**Data: minimum optical phonon frequency, effective hole mass and maximum zone-centre phonon frequency without LO shift of crystals that contain copper**

8 crystals that contain copper, minimum optical phonon frequency, effective hole mass and maximum zone-centre phonon frequency without LO shift. All values calculated with PBE in GPAW 26.7.0.

```
crystal,structure,min. optical phonon at Γ (cm⁻¹),hole mass (mₑ),"max. phonon at Γ, no LO shift (cm⁻¹)"
Ca2GaCuSe4,I-42m,49.96,3.783,230.1
LiCuHgI4,P222,32.17,0.796,279.7
K2CuSb,Cmcm,24.13,1.320,233.1
RbLiCu2Te2,P-3m1,25.94,0.235,264.1
Li2CuTeS3I,Cm,59.54,0.775,366.5
Cs2InCuBr6,I4/mmm,-45.09,1.016,247.6
K2CuBiBr6,Fm-3m,-38.56,0.415,170.0
Cu2ICl,Pmc2_1,29.33,0.634,212.1
```

The largest effective hole mass belongs to Ca2GaCuSe4, at 3.783 mₑ. The smallest belongs to RbLiCu2Te2, at 0.235 mₑ. Sorting by effective hole mass gives no clear pattern in minimum optical phonon frequency.

Negative entries in the table denote imaginary phonon frequencies. An imaginary frequency means the structure is not stable in this form.